Crystals of three elements: maximum zone-centre phonon frequencies without LO shift

For 13 crystals of three elements, the maximum zone-centre phonon frequencies without LO shift were computed at the SevenNet-l3i5+D3(BJ) level with SevenNet. The results are collected in the table. The mean atomic mass is not a result of the calculations but follows directly from the formula.

```
crystal	structure	mean atomic mass (u)	max. phonon at Γ, no LO shift (cm⁻¹)
NbRhGe	half-Heusler	89.5	206.00
AgBiO2	P4mm	87.2	390.22
Ga4Se3S	Pm	68.5	298.54
CuAgCl2	P3m1	60.6	267.86
ZnSn2O3	Cmm2	58.5	563.57
YTaO4	P-4m2	55.6	671.98
HfGeO4	P2/c	52.5	832.81
ScNbCl8	P2	42.1	406.05
LuScF6	P-3m1	41.7	597.94
Al3P2N	P3m1	26.2	621.58
Mg4ZnO5	Immm	24.3	602.39
Sc2CO5	Imm2	22.7	1543.22
MgSiO3	R3c	20.1	808.96
```

The maximum zone-centre phonon frequency without LO shift is mostly lower where the mean atomic mass is higher. An exception is formed by HfGeO4 and Mg4ZnO5: the mean atomic mass of HfGeO4 (52.5 u) is higher than that of Mg4ZnO5 (24.3 u), yet its maximum zone-centre phonon frequency without LO shift (832.81 cm⁻¹) is higher than that of Mg4ZnO5 (602.39 cm⁻¹). A further exception is given by YTaO4 and LuScF6. The mean atomic mass of YTaO4 (55.6 u) is higher than that of LuScF6 (41.7 u), yet the maximum zone-centre phonon frequency without LO shift of YTaO4 (671.98 cm⁻¹) is higher than that of LuScF6 (597.94 cm⁻¹). When the 7 crystals that contain oxygen are taken separately, their mean maximum zone-centre phonon frequency without LO shift is 773.31 cm⁻¹, against 399.66 cm⁻¹ for all others.